Using GPAW with PBE, we calculated the surface energy, work function, net spin moment per atom and density of states near the Fermi level of 12 films with (100) faces. The table summarises these values.

```
crystal         crystal structure    film  surface energy (J/m²)  work function (eV)  net moment per atom (μB)  DOS within 0.2 eV of the Fermi level (states/eV per atom)
PtRuO4(100)                  Cmmm   9.7 Å                    1.1               6.241                     0.052                                                      0.587
Co2NiIr(100)               P2_1/m  15.4 Å                    2.5               4.712                     1.123                                                      1.284
VMnP(100)                  P4/nmm   3.5 Å                    2.2               4.344                     0.947                                                      1.169
CrTeC(100)                 Pmn2_1   8.5 Å                    0.4               4.465                     0.669                                                      0.379
Mn2FeGe(100)                 Ama2   6.2 Å                    1.8               4.565                     1.481                                                      1.117
CoNiPt(100)                  Imm2   6.6 Å                    2.1               4.596                     1.049                                                      1.176
ZrTiCoSi2(100)              I-4m2   5.7 Å                    1.8               4.004                     0.211                                                      0.842
FeMoAs2(100)               Pmn2_1   8.4 Å                    1.4               4.473                     0.610                                                      0.811
AlCo2Ni(100)               I4/mmm   3.6 Å                    2.1               4.472                     0.867                                                      1.026
FeRh2Sb(100)               I4/mmm   6.1 Å                    1.4               4.476                     0.887                                                      0.917
MnGaNi2(100)               I4/mmm   3.8 Å                    1.7               4.269                     1.143                                                      0.599
FeNi(100)                    C2/m  16.4 Å                    2.0               4.923                     1.671                                                      0.980
```

There is a general tendency for the density of states near the Fermi level to be higher in crystals whose surface energy is higher. An exception appears with MnGaNi2(100) and FeRh2Sb(100). The density of states near the Fermi level of MnGaNi2(100) is lower (0.599 states/eV per atom, against 0.917 states/eV per atom for FeRh2Sb(100)), even though MnGaNi2(100) has the higher surface energy (1.7 J/m², against 1.4 J/m²). Among these crystals, Co2NiIr(100) has the highest density of states near the Fermi level, at 1.284 states/eV per atom, and CrTeC(100) the lowest density of states near the Fermi level, at 0.379 states/eV per atom.